Using CP2K with PBEsol, I obtained the effective hole mass and band gap of 9 crystals that contain aluminium, listed in the table below. I took the geometries from a prior relaxation with LDA.

```json
[
  {"crystal": "AlGaInAs3 (Cm)", "hole mass (mₑ)": 0.1, "band gap (eV)": 0.6},
  {"crystal": "Al3Sb2As (Imm2)", "hole mass (mₑ)": 0.2, "band gap (eV)": 0.9},
  {"crystal": "Al2Cu2Se3S (C2)", "hole mass (mₑ)": 0.4, "band gap (eV)": 1.1},
  {"crystal": "VAlPb2O6 (Amm2)", "hole mass (mₑ)": 0.4, "band gap (eV)": 0.8},
  {"crystal": "Al4InBN6 (P3m1)", "hole mass (mₑ)": 0.7, "band gap (eV)": 1.5},
  {"crystal": "Al4GaInN6 (P3m1)", "hole mass (mₑ)": 0.8, "band gap (eV)": 1.6},
  {"crystal": "Sc2AlGaO6 (P-6m2)", "hole mass (mₑ)": 1.1, "band gap (eV)": 3.3},
  {"crystal": "ScAlO3 (C2/m)", "hole mass (mₑ)": 2.0, "band gap (eV)": 4.0},
  {"crystal": "AlGaO3 (C2/m)", "hole mass (mₑ)": 4.0, "band gap (eV)": 3.3}
]
```

- As a rule, though with some exceptions, I find a larger band gap for crystals whose effective hole mass is larger.
- The tendency does not hold for VAlPb2O6 and Al3Sb2As. The effective hole mass of VAlPb2O6 is larger (0.4 mₑ, against 0.2 mₑ for Al3Sb2As). Its band gap is smaller (0.8 eV, against 0.9 eV).
- AlGaO3 has the largest effective hole mass in the table, at 4.0 mₑ, while the smallest effective hole mass, 0.1 mₑ, belongs to AlGaInAs3.

Band gaps calculated with PBEsol are usually smaller than measured ones.